We calculated formation energy, lattice parameter c and mean nearest-neighbour distance for 7 crystals of space group P-31m that contain tin with r2SCAN, using VASP, and put the results in the table below. Just to be clear, the mean atomic mass comes from the formula, not from the calculations.

```
crystal      mean atomic mass (u)  formation energy (eV/atom)  c (Å)  mean nearest-neighbour distance (Å)
Li2SnF6                     27.40                       -3.01   4.55                                 1.99
Zr10AlSi6Sn                 68.14                       -0.71   5.70                                 2.77
Zr10AlGaSn6                 95.62                       -0.70   5.90                                 2.87
Zr10AlCd6Sn                 96.24                       -0.14   5.86                                 2.91
Zr10AlIn6Sn                 97.05                       -0.42   5.95                                 2.91
La10Sn6ICl                 125.76                       -1.13   7.07                                 3.28
Zr10AlSnPb6                127.84                       -0.47   5.98                                 2.93
```

There's a general trend here: the larger the mean nearest-neighbour distance, the higher the mean atomic mass, more or less. It doesn't hold for La10Sn6ICl compared with Zr10AlSnPb6. Its mean nearest-neighbour distance is larger (3.28 Å against 2.93 Å), yet its mean atomic mass, at 125.76 u, is lower than that of Zr10AlSnPb6, at 127.84 u.